For 17 point defects in crystals that contain palladium, defect formation energy and density of states near the Fermi level were computed with VASP at the PBE level and are collected below.

| crystal | crystal structure | defect | defect formation energy (eV) | DOS within 0.4 eV of the Fermi level (states/eV per atom) |
|---|---|---|---|---|
| ZnAl4Pd | I222 | Pd-on-Zn antisite, −1.2% biaxial strain in the (100) plane, cell of 24 atoms | -1.55 | 0.353 |
| LiPdPt6 | P4/mmm | B interstitial, cell of 33 atoms | -0.47 | 0.990 |
| Ba2PdO3 | Immm | O interstitial, cell of 31 atoms | -0.16 | 0.235 |
| Fe2Ni2PdPt3 | Cmmm | Fe-on-Pd antisite, cell of 32 atoms | -0.06 | 0.908 |
| CoPd3 | Cu3Au type | Co-on-Pd antisite, cell of 32 atoms | 0.13 | 1.415 |
| Li2AlPd | F-43m | Pd-on-Al antisite, cell of 32 atoms | 0.34 | 0.391 |
| PdPt3Si4 | Pm | Si vacancy (site 1 of 4), cell of 31 atoms | 0.69 | 0.240 |
| La2Au5Pd5 | P-3m1 | Au vacancy (8-fold site), cell of 35 atoms | 0.85 | 0.447 |
| HfPdBi | I4mm | Bi-on-Hf antisite, cell of 27 atoms | 1.09 | 0.587 |
| Be5Pd | Imm2 | Be vacancy (site 3 of 3), −0.5% biaxial strain in the (110) plane, cell of 35 atoms | 1.16 | 0.148 |
| Li3Al2Pd3 | Pmm2 | Al vacancy (site 1 of 2), cell of 31 atoms | 1.31 | 0.379 |
| FePd | R-3m | Pd vacancy, cell of 31 atoms | 1.80 | 1.020 |
| PdRuSi4 | R-3m | Si-on-Ru antisite, cell of 24 atoms | 1.83 | 0.353 |
| BaPd2BiSb | Pmm2 | Bi interstitial, cell of 31 atoms | 2.09 | 0.441 |
| NiPdSi2 | P2_1/m | Pd vacancy, cell of 31 atoms | 2.19 | 0.329 |
| NiPdSi | P-62m | Pd-on-Si antisite (next to 3 Ni and 6 Pd), cell of 27 atoms | 2.23 | 0.439 |
| Ni2PdPtSi4 | Pm | Si-on-Pt antisite, cell of 32 atoms | 2.97 | 0.352 |

Within this table, defect formation energy gives little indication of density of states near the Fermi level. A mean defect formation energy of 1.98 eV is found for the 5 crystals that contain silicon. The remaining crystals average 0.54 eV. All defects are neutral, and their energies refer to atoms exchanged with the pure elements.